## Minimum direct gaps of crystals of three elements

This table holds calculated minimum direct gaps for 10 crystals of three elements. The method is WC, the program FLEUR. The structures were relaxed beforehand with PBE. Unlike the other columns, the mean atomic mass comes from the formula alone.

```
crystal,structure,minimum direct gap (eV),mean atomic mass (u)
Na3Li2Cl5,C2/m,5.15,26.01
Ca2SnO4,Pbam,2.67,37.55
GaInO3,P6_3/mmc,1.43,46.51
Ga3InP4,R3m,0.77,55.99
Na4I3Cl,Pm-3m,3.70,63.51
HfPbO3,cubic perovskite,2.36,86.74
BaPbO2,P4/mmm,0.68,94.13
TaCu3Te4,P-43m,1.57,110.25
CdPbSe2,P3m1,1.40,119.39
Pb3TeSe2,C2/c,0.47,151.19
```

The mean atomic mass mostly falls as the minimum direct gap rises: a larger minimum direct gap tends to mean a lower mean atomic mass. Compare TaCu3Te4 with Ga3InP4: minimum direct gap 1.57 eV against 0.77 eV, mean atomic mass 110.25 u against 55.99 u. The minimum direct gap of TaCu3Te4 is larger, and still its mean atomic mass is higher.

Averaged over the 4 crystals that contain lead, the minimum direct gap is 1.23 eV, against 2.55 eV for the others. The minimum direct gap is largest for Na3Li2Cl5 and smallest for Pb3TeSe2, at 5.15 eV and 0.47 eV.